Crystals of three elements: calculated band gap, birefringence and refractive index

The values below are band gap, birefringence and refractive index of 13 crystals of three elements, computed with r2SCAN as implemented in the unnamed plane-wave code. These calculations start from structures relaxed with another method, PBE. Unlike the other columns, the mean atomic mass comes directly from the formula, not from the calculations.

```
crystal   structure  band gap (eV)  birefringence, extraordinary less ordinary index  mean atomic mass (u)  long-wavelength refractive index
Cs2SnF6       P-3m1           6.23                                           -0.0172                    55                              1.46
GaAlN2         P3m1           2.88                                            0.0317                    31                              2.20
Ga2CdS4         I-4           2.57                                            0.0026                    54                              2.32
Al5BN6         P31m           5.00                                            0.0381                    19                              2.09
ScGa2N3      P6_3mc           2.47                                           -0.0226                    38                              2.44
ZnRh2O4      spinel           1.31                                            0.0000                    48                              2.70
AlBN2          P3m1           4.32                                           -0.0070                    16                              2.13
AlGa2N3      P6_3mc           2.77                                            0.0310                    35                              2.25
AlB5N6         P31m           5.73                                            0.0165                    14                              2.12
Si3Ge3N8        P-6           3.48                                            0.0213                    30                              2.11
Tl2SnF6       P-3m1           4.92                                           -0.0365                    71                              1.65
MgRh2O4      spinel           1.54                                            0.0000                    42                              2.48
LiAgF2         R-3m           2.21                                           -0.2234                    38                              1.88
```

The refractive index ranges from 1.46 for Cs2SnF6 to 2.70 for ZnRh2O4. The band gap generally runs against the refractive index: a higher refractive index mostly comes with a smaller band gap.

Against this tendency, GaAlN2 combines a higher refractive index than LiAgF2 (2.20 against 1.88) with a band gap that is larger (2.88 eV against 2.21 eV). The band gap of AlB5N6 is 5.73 eV and that of Si3Ge3N8 is 3.48 eV, although their refractive index is nearly the same: 2.12 against 2.11. Averaged over the 3 crystals that contain fluorine, the refractive index is 1.66, compared with 2.28 for the rest.